# Mean nearest-neighbour distance and density for a set of crystals of space group P-6m2

Using PBE in GPAW 26.7.0, I worked out the mean nearest-neighbour distance and density for 10 crystals of space group P-6m2, and these calculated values make up the table below. It should be said that the mean atomic mass is taken from the formula and is not an output of the calculations. Measured densities are usually slightly higher than those from PBE, because PBE tends to give slightly larger volumes.

```
crystal    mean nearest-neighbour distance (Å)  mean atomic mass (u)  density (g/cm³)
Be2InN2Cl                                 1.98                    33            4.777
MgSnN2                                    2.15                    43            5.365
TaVB2                                     2.17                    63            7.808
La2Be3As4                                 2.39                    67            4.549
Fe2PI                                     2.43                    67            6.331
Mn2TeO                                    2.46                    63            6.370
Si2Pb                                     2.48                    88            5.437
Al6CuIr                                   2.51                    52            5.533
Cu3Au3Sn2                                 2.77                   127           12.007
InAg3                                     2.93                   110            9.372
```

In most cases a larger mean nearest-neighbour distance goes with a higher mean atomic mass. Al6CuIr goes against this. Its mean nearest-neighbour distance is larger than that of La2Be3As4 (2.51 Å against 2.39 Å), yet its mean atomic mass is lower (52 u against 67 u). The mean nearest-neighbour distance is largest for InAg3, at 2.93 Å, and smallest for Be2InN2Cl, at 1.98 Å.